### Volume per atom and density of crystals that contain oxygen

This table presents the volume per atom and density of 11 crystals that contain oxygen. The values were computed with revPBE+D4 using the unnamed code. The mean atomic mass given in the table is derived from the composition rather than from the calculations.

| crystal | structure | volume per atom (Å³) | mean atomic mass (u) | density (g/cm³) |
|---|---|---|---|---|
| LiO | CsCl type | 7.67 | 11.5 | 2.48 |
| NiO | rock salt | 9.19 | 37.3 | 6.75 |
| MgO | rock salt | 9.43 | 20.2 | 3.55 |
| FeO | rock salt | 9.84 | 35.9 | 6.06 |
| SnO2 | fluorite | 11.09 | 50.2 | 7.52 |
| HfO2 | Pca2_1 | 11.22 | 70.2 | 10.38 |
| HfO2 | P2_1/c | 11.62 | 70.2 | 10.03 |
| ZnO | wurtzite | 11.99 | 40.7 | 5.63 |
| PbO2 | fluorite | 12.93 | 79.7 | 10.24 |
| BaTiO3 | P4mm | 13.10 | 46.6 | 5.91 |
| BaZrO3 | cubic perovskite | 14.96 | 55.3 | 6.14 |

The volume per atom ranges from 7.67 Å³ for LiO to 14.96 Å³ for BaZrO3. As a rule, those crystals whose mean atomic mass is higher also have a volume per atom that is larger. Not every pair follows the trend. HfO2 (Pca2_1), whose mean atomic mass is higher than that of BaTiO3 (70.2 u versus 46.6 u), has a volume per atom of 11.22 Å³, which is smaller than the 13.10 Å³ found for BaTiO3.